Titanium vacancies in crystals that contain nitrogen: outward shift of the neighbours and density of states near the Fermi level

Here we compare 13 titanium vacancies in crystals that contain nitrogen. We calculate their outward shift of the neighbours and density of states near the Fermi level with r2SCAN, using VASP 6.6.1.

| crystal | crystal structure | defect | mean outward shift of neighbours (Å) | DOS within 0.4 eV of the Fermi level (states/eV per atom) |
|---|---|---|---|---|
| TiMoN | P3m1 | Ti vacancy, cell of 26 atoms | 0.02 | 0.50 |
| Ti2N | P4_2/mnm | Ti vacancy, cell of 23 atoms | 0.03 | 0.56 |
| Ti8CN3 | P-4m2 | Ti vacancy (site 3 of 4), cell of 23 atoms | 0.04 | 0.62 |
| Ti4MoN5 | C2/m | Ti vacancy (site 2 of 2), cell of 29 atoms | 0.06 | 0.33 |
| Ti4NbN5 | C2/m | Ti vacancy (site 1 of 2), cell of 29 atoms | 0.07 | 0.36 |
| Ti4CN3 | Cmmm | Ti vacancy (next to 1 C and 5 N), cell of 31 atoms | 0.08 | 0.30 |
| HfTi3N4 | R-3m | Ti vacancy (site 1 of 2), cell of 31 atoms | 0.09 | 0.33 |
| Ti5CN4 | C2/m | Ti vacancy (next to 6 N), cell of 29 atoms | 0.09 | 0.30 |
| Hf2TiCN2 | P3m1 | Ti vacancy, cell of 23 atoms | 0.09 | 0.15 |
| ZrTi3N4 | Pm-3m | Ti vacancy, cell of 31 atoms | 0.10 | 0.41 |
| ZrTi4N5 | C2/m | Ti vacancy (site 2 of 2), cell of 29 atoms | 0.10 | 0.32 |
| TiMoN2 | Pmm2 | Ti vacancy, cell of 31 atoms | 0.10 | 0.24 |
| ZrTiCN | P4/mmm | Ti vacancy, cell of 31 atoms | 0.19 | 0.22 |

We find the largest outward shift of the neighbours for the Ti vacancy in ZrTiCN, at 0.19 Å, and the smallest outward shift of the neighbours for the Ti vacancy in TiMoN, at 0.02 Å. The outward shift of the neighbours and the density of states near the Fermi level mostly move in opposite directions in this table. The Ti vacancy in ZrTi3N4 and the Ti vacancy in Ti4CN3 break the tendency. The outward shift of the neighbours is larger for the Ti vacancy in ZrTi3N4 (0.10 Å, against 0.08 Å), while the density of states near the Fermi level is higher for the Ti vacancy in ZrTi3N4 (0.41 states/eV per atom, against 0.30 states/eV per atom). Another exception appears when we compare the Ti vacancy in ZrTi4N5 with the Ti vacancy in Hf2TiCN2. Although the Ti vacancy in ZrTi4N5 shows the larger outward shift of the neighbours (0.10 Å against 0.09 Å for the Ti vacancy in Hf2TiCN2), its density of states near the Fermi level is higher, with 0.32 states/eV per atom against 0.15 states/eV per atom. Splitting the table, we find a mean outward shift of the neighbours of 0.13 Å among the 3 crystals that contain zirconium and 0.07 Å among the remaining ones.